Crystals with the wurtzite structure: band gaps

The 6 crystals with the wurtzite structure in the table are listed with their band gaps. These were obtained from calculations with LDA in FLEUR MaX-R8.1. The structures used here are those relaxed with HSE06. The column of mean atomic mass is derived from the formula and is not a result of the calculations.

```
crystal  band gap (eV)  mean atomic mass (u)
CdTe             0.433                120.00
ZnO              0.730                 40.69
ZnTe             0.946                 96.49
ZnS              1.869                 48.72
MgO              3.443                 20.15
AlN              4.273                 20.49
```

Crystals with a higher mean atomic mass mostly have a smaller band gap. ZnTe and ZnO run against this tendency. ZnTe has the higher mean atomic mass, 96.49 u against 40.69 u, but its band gap, 0.946 eV, is larger than the 0.730 eV of ZnO. In the table, AlN has the largest band gap, at 4.273 eV, and CdTe has the smallest band gap, at 0.433 eV. For the 3 crystals that contain zinc, the band gap averages 1.182 eV, compared with 2.716 eV for all others.